## Table of minimum direct gap and formation energy for crystals of space group Immm

For 6 crystals of space group Immm the calculated minimum direct gap and formation energy are given below. The calculations used HSE06 and were run in VASP 6.6.1. Unlike the other columns, the mean atomic mass is taken from the formula rather than calculated.

| crystal | minimum direct gap (eV) | formation energy (eV/atom) | mean atomic mass (u) |
|---|---|---|---|
| MgPb2S3 | 1.901 | -0.822 | 89.1 |
| BaS2 | 2.541 | -1.557 | 67.2 |
| MgSn2S3 | 1.070 | -0.684 | 59.7 |
| SrS2 | 2.784 | -1.468 | 50.6 |
| SiGe2SnO8 | 4.177 | -1.930 | 35.0 |
| CaS2 | 2.891 | -1.375 | 34.7 |

In most pairs of crystals, the one with the higher formation energy has the smaller minimum direct gap. Compare CaS2 and BaS2: formation energy -1.375 eV/atom and -1.557 eV/atom, minimum direct gap 2.891 eV and 2.541 eV. Here the crystal with the higher formation energy has the larger minimum direct gap, against the trend. The series CaS2 2.891 eV, SrS2 2.784 eV, BaS2 2.541 eV shows the minimum direct gap decreasing with each step down the group. Of all entries, SiGe2SnO8 shows the largest minimum direct gap (4.177 eV) and MgSn2S3 the smallest (1.070 eV).